## Calculated mean nearest-neighbour distance and band gap for sheets that contain gallium

For this table I ran VASP with r2SCAN+D3(BJ) on 14 sheets that contain gallium and took their mean nearest-neighbour distance and band gap from the output.

```
crystal                         form  mean nearest-neighbour distance (Å)  band gap (eV)
NbGaSe2S2               single layer                               2.3898          0.299
GaInS2        turned 180°, S over In                               2.4286          1.892
GaIn2SeS3                   2 layers                               2.4542          0.000
Ga6TeSe5                single layer                               2.4586          2.276
Ga2TeS                  single layer                               2.4627          1.364
Ga4TeSe3                    2 layers                               2.4674          1.703
GaInSeS         parallel, Se over In                               2.4910          1.679
Ga2InSe3                    2 layers                               2.4987          1.671
GaTe                    single layer                               2.5461          1.828
GaIn5Se6                    2 layers                               2.5940          1.486
GaInTe2                 single layer                               2.6837          1.758
GaIn3Te4                single layer                               2.7273          1.707
GaSb3Te2Se4                 2 layers                               2.7328          0.239
GaSb         turned 180°, Sb over Sb                               2.7501          0.000
```

Take GaIn2SeS3 and Ga4TeSe3: the mean nearest-neighbour distance hardly differs (2.4542 Å against 2.4674 Å), while the band gap goes from 0.000 eV to 1.703 eV. In this table, band gap does not follow mean nearest-neighbour distance in any consistent direction.